# Crystals that contain iron, calculated net spin moment per atom and maximum atomic orbital moment

Calculations with r2SCAN+SOC in VASP 6.6.1 gave the net spin moment per atom and maximum atomic orbital moment of 12 crystals that contain iron, which are listed here. Prior to these calculations, the structures were relaxed with r2SCAN.

| crystal | structure | net moment per atom (μB) | max. orbital moment of an atom (μB) |
|---|---|---|---|
| Tl3Fe | P4_2/mnm | 0.7 | 0.106 |
| FeSb | P6/mmm | 1.3 | 0.074 |
| FeSn | P6/mmm | 1.2 | 0.063 |
| FePd3 | Cu3Au type | 1.1 | 0.061 |
| MnAlFe2 | Heusler | 1.9 | 0.059 |
| FeO | rock salt | 2.0 | 0.058 |
| InFeCo2 | Heusler | 1.4 | 0.051 |
| FeNi | P4/mmm | 1.8 | 0.047 |
| Fe2PtSi | F-43m | 1.4 | 0.045 |
| GaFeCo2 | Heusler | 1.3 | 0.041 |
| Fe2CoSi | F-43m | 1.3 | 0.036 |
| Ba2TaFeO6 | P4/mmm | 0.5 | 0.035 |

No consistent relation between the maximum atomic orbital moment and the net spin moment per atom is apparent here.